The table lists minimum direct gaps for 10 crystals of space group Pm, calculated with HSE06@PBE in GPAW 26.7.0. All calculations used structures relaxed earlier with r2SCAN. Mean atomic masses follow from the formulas, not from the calculations.

<table>
<tr><th>crystal</th><th>minimum direct gap (eV)</th><th>mean atomic mass (u)</th></tr>
<tr><td>Hf2SiSnO8</td><td>4.69</td><td>52.6</td></tr>
<tr><td>K4ZnHgCl8</td><td>4.46</td><td>50.4</td></tr>
<tr><td>Ga7BN8</td><td>3.56</td><td>38.2</td></tr>
<tr><td>Mg3Zn4CdO8</td><td>3.14</td><td>35.9</td></tr>
<tr><td>Zn5HgS6</td><td>2.42</td><td>60.0</td></tr>
<tr><td>ZnCd3S4</td><td>2.23</td><td>66.4</td></tr>
<tr><td>MgZnCd2O4</td><td>2.04</td><td>47.3</td></tr>
<tr><td>ZnCd2HgS4</td><td>1.72</td><td>77.4</td></tr>
<tr><td>ZnCd2HgTe4</td><td>1.06</td><td>125.1</td></tr>
<tr><td>ZnCd2HgSe4</td><td>1.04</td><td>100.8</td></tr>
</table>

Crystals with a larger minimum direct gap mostly have a lower mean atomic mass. Compared with Mg3Zn4CdO8, Hf2SiSnO8 has the larger minimum direct gap (4.69 eV against 3.14 eV), yet its mean atomic mass of 52.6 u is higher than the 35.9 u of Mg3Zn4CdO8. The series ZnCd2HgS4 1.72 eV, ZnCd2HgSe4 1.04 eV, ZnCd2HgTe4 1.06 eV changes one element down a group without a steady change in the minimum direct gap. The minimum direct gap is largest for Hf2SiSnO8 (4.69 eV) and smallest for ZnCd2HgSe4 (1.04 eV). The 6 crystals that contain cadmium have a mean minimum direct gap of 1.87 eV, the others one of 3.78 eV.